This table holds maximum shift of a host atom, defect formation energy and outward shift of the neighbours for 9 chromium vacancies. The values come from PBE calculations run in VASP.

```
crystal   crystal structure                        defect  max. shift of a host atom (Å)  defect formation energy (eV)  mean outward shift of neighbours (Å)
MnCrO4                 Cmmm  Cr vacancy, cell of 23 atoms                           0.19                         6.617                                 0.130
CrFeO3                  R-3  Cr vacancy, cell of 39 atoms                           0.26                         4.623                                 0.187
LaCrO3                 R-3c  Cr vacancy, cell of 29 atoms                           0.23                         3.920                                 0.154
CrAuO2                 R-3m  Cr vacancy, cell of 27 atoms                           0.26                         3.414                                 0.241
ZnCr2Se4             spinel  Cr vacancy, cell of 27 atoms                           0.13                         2.867                                 0.043
NbCrN                P4/nmm  Cr vacancy, cell of 23 atoms                           0.05                         2.747                                 0.046
NbCr2           cubic Laves  Cr vacancy, cell of 23 atoms                           0.07                         2.627                                −0.074
CrSi2                P6_222  Cr vacancy, cell of 26 atoms                           0.08                         1.677                                −0.033
ZrHfCrN3               P3m1  Cr vacancy, cell of 23 atoms                           0.10                         0.383                                 0.094
```

Crystals with a larger maximum shift of a host atom mostly have a larger outward shift of the neighbours as well. The Cr vacancy in CrSi2 and the Cr vacancy in NbCrN go against this. The maximum shift of a host atom is 0.08 Å for the Cr vacancy in CrSi2 and 0.05 Å for the Cr vacancy in NbCrN, while the outward shift of the neighbours is −0.033 Å for the Cr vacancy in CrSi2 and 0.046 Å for the Cr vacancy in NbCrN, so the Cr vacancy in CrSi2 has the smaller outward shift of the neighbours despite its larger maximum shift of a host atom. A mean maximum shift of a host atom of 0.24 Å holds for the 4 crystals that contain oxygen, compared with 0.09 Å for the others. All defects here are neutral. Their energies are given for atoms exchanged with the pure elements.